# Table of crystals that contain selenium with transverse speed of sound and elastic constant C12

Below are 14 crystals that contain selenium. Their transverse speed of sound and elastic constant C12 were calculated with PET-OMAD-S. The program was UPET.

```
crystal,transverse speed of sound (km/s),C12 (GPa)
KAu3Se2 (P-3m1),0.91,17.95
WPbSe4 (I4_1/a),1.17,32.66
Hg2SeS (P3m1),1.32,47.50
CsInSe2 (I4/mcm),1.46,8.21
Cd2TeSe (R3m),1.54,34.46
BiSe3 (P4/mmm),1.56,35.87
MgHg2SeS2 (I-4m2),1.57,35.84
MgCd2Se3 (P3m1),1.66,40.86
CaGa2Se4 (I-4),1.72,18.79
CdPbSe2 (R-3m),1.74,40.99
PdBiSe (P2_13),1.75,65.70
MgSe (R3m),1.79,42.74
Be3CdSe3S (R3m),2.77,46.37
Mg6WSeO12 (R-3),3.99,86.14
```

The transverse speed of sound ranges from 0.91 km/s for KAu3Se2 to 3.99 km/s for Mg6WSeO12. The transverse speed of sound and the elastic constant C12 tend to rise together. There may be exceptions. The tendency does not hold for CaGa2Se4 and Hg2SeS. The transverse speed of sound of CaGa2Se4 is 1.72 km/s, that of Hg2SeS is 1.32 km/s. The elastic constant C12 of CaGa2Se4 is 18.79 GPa, that of Hg2SeS is 47.50 GPa, so it is lower for CaGa2Se4. CaGa2Se4 (1.72 km/s) and PdBiSe (1.75 km/s) are close in transverse speed of sound. In elastic constant C12 they are far apart, at 18.79 GPa and 65.70 GPa.